### Computed substitution energy, change in volume per atom and distance to the site's neighbours for a set of tantalum-doped crystals that contain molybdenum

We calculated the substitution energy, change in volume per atom and distance to the site's neighbours of 7 tantalum-doped crystals that contain molybdenum at the r2SCAN+rVV10 level with the unnamed plane-wave code. The values are listed in the table below.

| crystal | crystal structure | defect | substitution energy (eV) | change in volume (%) | mean distance to neighbours (Å) |
|---|---|---|---|---|---|
| NbMoTe2Se2 | P-6m2 | Ta-doped, cell of 24 atoms | 0.11 | 0.2 | 2.596 |
| TiNb2Mo3 | P4/mmm | Ta-doped, cell of 24 atoms | -0.11 | 0.0 | 2.769 |
| NbAl10Mo | R-3 | Ta-doped, cell of 48 atoms | 0.31 | 0.7 | 2.809 |
| W3MoTe4Se4 | Pm | Ta-doped, cell of 24 atoms | -0.84 | -0.7 | 2.715 |
| Zr2NbMoN4 | Pmm2 | Ta-doped, cell of 32 atoms | 0.22 | -0.1 | 2.228 |
| CaMo2PbO8 | I-4 | Ta-doped, cell of 24 atoms | -0.93 | -3.5 | 1.868 |
| Nb4WMo3 | P4/mmm | Ta-doped, cell of 32 atoms | 0.29 | 0.4 | 2.812 |

As a rule, though not in every case, the change in volume per atom is larger for crystals whose substitution energy is higher. The trend does not hold for Ta-doped Zr2NbMoN4 and Ta-doped NbMoTe2Se2. The substitution energy is higher for Ta-doped Zr2NbMoN4 (0.22 eV) than for Ta-doped NbMoTe2Se2 (0.11 eV), but the change in volume per atom of Ta-doped Zr2NbMoN4, -0.1 %, is smaller than the 0.2 % of Ta-doped NbMoTe2Se2.

The defects considered are neutral. Defect energies are given with respect to the pure elements as the reservoirs for added or removed atoms.